The table below lists the volume per atom and refractive index of 12 crystals that contain barium, all calculated with PBE in VASP. Keep in mind that PBE usually gives slightly larger volumes than measured, and therefore slightly too low densities.

| crystal | volume per atom (Å³) | long-wavelength refractive index |
|---|---|---|
| BaLiF3 (cubic perovskite) | 13.1 | 1.609 |
| Ba2LiAgF6 (Fm-3m) | 15.4 | 1.653 |
| BaMgC2O6 (R-3m) | 12.6 | 1.667 |
| BaMoO4 (I4_1/a) | 17.5 | 1.858 |
| BaHCl (P4/nmm) | 23.6 | 1.890 |
| BaNbAsO6 (P312) | 15.1 | 2.019 |
| BaSrHfSnO6 (Pmmm) | 14.3 | 2.099 |
| BaCaZr2O6 (P4/mmm) | 14.7 | 2.181 |
| BaCaZr2O6 (Cmmm) | 14.5 | 2.186 |
| Ba2TiSnO6 (P4mm) | 14.1 | 2.253 |
| Ba2TiSnO6 (Pmm2) | 14.1 | 2.279 |
| BaCaTi2O6 (Pmm2) | 13.2 | 2.293 |

If you compare the refractive index with the volume per atom, you will not find a consistent pattern in this table. If we split the table into the 9 crystals that contain oxygen and the remaining ones, the mean refractive index is 2.093 for the first group and 1.717 for the second. The refractive index ranges from 1.609 for BaLiF3 up to 2.293 for BaCaTi2O6.